Table of ionisation energy, minimum direct gap and electron affinity for films that contain indium

The following table holds calculated values. It gives the ionisation energy, minimum direct gap and electron affinity for 12 films that contain indium. The calculations used PBEsol+D3(BJ) in SIESTA. Before these calculations, the structures were relaxed with another method. That method was PBEsol.

| crystal | crystal structure | film | ionisation energy (eV) | minimum direct gap (eV) | electron affinity (eV) |
|---|---|---|---|---|---|
| In5Sb3AsP(11-20) | R3m | 4.5 Å | 4.931 | 1.614 | 3.53 |
| In5As2P3(11-20) | R3m | 4.2 Å | 5.252 | 1.980 | 3.53 |
| Al2GaIn2As5(11-20) | R3m | 4.1 Å | 5.286 | 1.900 | 3.54 |
| Al3GaInAs5(100) | Imm2 | 4.1 Å | 5.181 | 1.654 | 3.62 |
| In2Ag3BiO6(010) | C2/m | 5.1 Å | 4.794 | 1.160 | 3.63 |
| Ga4InSb4P(010) | Cm | 4.3 Å | 4.858 | 1.313 | 3.67 |
| NaInTe2(101) | I4/mcm | 10.8 Å | 4.807 | 1.090 | 3.91 |
| GaIn2P3(100) | I-4m2 | 10.1 Å | 5.023 | 1.274 | 4.14 |
| Ga2InSb2P(100) | I-4m2 | 8.5 Å | 4.355 | 0.185 | 4.17 |
| GaIn3N4(010) | Cm | 6.9 Å | 5.372 | 0.862 | 4.59 |
| InGaZnO4(11-20) | R3m | 8.3 Å | 6.130 | 1.607 | 4.64 |
| GaInP2(100) | Pmn2_1 | 6.0 Å | 5.307 | 0.606 | 4.70 |

The minimum direct gap ranges from 0.185 eV for Ga2InSb2P(100) to 1.980 eV for In5As2P3(11-20). Crystals with a larger electron affinity mostly have a smaller minimum direct gap. InGaZnO4(11-20) and NaInTe2(101) form an exception. InGaZnO4(11-20) has the larger electron affinity of the two, with 4.64 eV against 3.91 eV. Its minimum direct gap, however, is larger, with 1.607 eV against 1.090 eV. The mean minimum direct gap is 1.787 eV for the 4 crystals that contain arsenic. It is 1.012 eV for all other crystals. The electron affinity is almost equal for GaIn2P3(100) (4.14 eV) and Ga2InSb2P(100) (4.17 eV). The minimum direct gap is not. It is 1.274 eV for GaIn2P3(100) and 0.185 eV for Ga2InSb2P(100).